The density and elastic constant C44 of crystals that contain nickel

For 17 crystals that contain nickel, the density and elastic constant C44 were calculated with PET-OMat-S in UPET 0.3.1. The values are collected in the following table.

| crystal | structure | density (g/cm³) | C44 (GPa) |
|---|---|---|---|
| ZnNiW6 | Pm-3 | 16.62 | 58 |
| Ni3Pt2Ru3 | P4mm | 13.69 | 151 |
| CoNi2Pt | R3m | 12.50 | 80 |
| Fe4CoNi2Pt | P4mm | 10.15 | 92 |
| Ta2CoNiSi2 | R3m | 9.90 | 94 |
| Fe2Co2NiPd | P3m1 | 9.25 | 42 |
| MnNi6Pd | P4/mmm | 9.16 | 115 |
| Co2Ni3Cu2 | R3m | 9.04 | 65 |
| FeNiMo | P3m1 | 9.03 | 20 |
| MnFe2CoNi8 | P4mm | 8.67 | 133 |
| Ga3Ni9C | P4/mmm | 8.55 | 84 |
| Ni3Si | Cu3Au type | 7.91 | 140 |
| CdNiTe2 | R-3m | 7.58 | 21 |
| PrNi2Si3 | P6/mmm | 6.37 | 60 |
| CoNi2TeO6 | R3 | 6.12 | 62 |
| AlNi4CuSe8 | F-43m | 5.95 | 35 |
| Al5Ni3Cu2 | P4/mmm | 5.84 | 104 |

With 16.62 g/cm³, the density of ZnNiW6 is the highest in the table. That of Al5Ni3Cu2, 5.84 g/cm³, is the lowest. The values in the table reveal no clear connection between density and elastic constant C44.

Of the crystals in the table, 3 contain platinum. Their mean density is 12.11 g/cm³, against 8.57 g/cm³ for the others. Although the density of AlNi4CuSe8 (5.95 g/cm³) is close to that of Al5Ni3Cu2 (5.84 g/cm³), their elastic constant C44 differs clearly: 35 GPa against 104 GPa.